## Computed density, formation energy and volume per atom for crystals of space group F-43m

We calculate the density, formation energy and volume per atom of 9 crystals of space group F-43m with PBEsol, using SIESTA, and collect the values in the table below. The mean atomic mass in the table follows from the formula and is not a calculated result.

```
crystal    density (g/cm³)  formation energy (eV/atom)  mean atomic mass (u)  volume per atom (Å³)
ZnCoRuGe               9.9                     -0.1533                 74.50                 12.47
Ti4FeCoO8              4.9                     -2.5598                 31.02                 10.55
Ni2CuSn                9.6                     -0.0371                 74.91                 13.02
RbKPtI6                5.5                     -1.2305                120.12                 36.34
ZnSnN2                 6.4                     -0.1300                 53.03                 13.72
Na2AuSn                7.1                     -0.2799                 90.41                 21.12
Ni2AgSn                9.8                      0.1193                 85.99                 14.56
Ni2AuSn               12.2                      0.0692                108.27                 14.74
NiAgAu2               15.1                      0.1756                140.13                 15.37
```

Where the mean atomic mass is higher, the volume per atom is mostly larger too. ZnCoRuGe departs from this tendency: its mean atomic mass is higher than that of ZnSnN2 (74.50 u against 53.03 u), yet its volume per atom is smaller (12.47 Å³ against 13.72 Å³).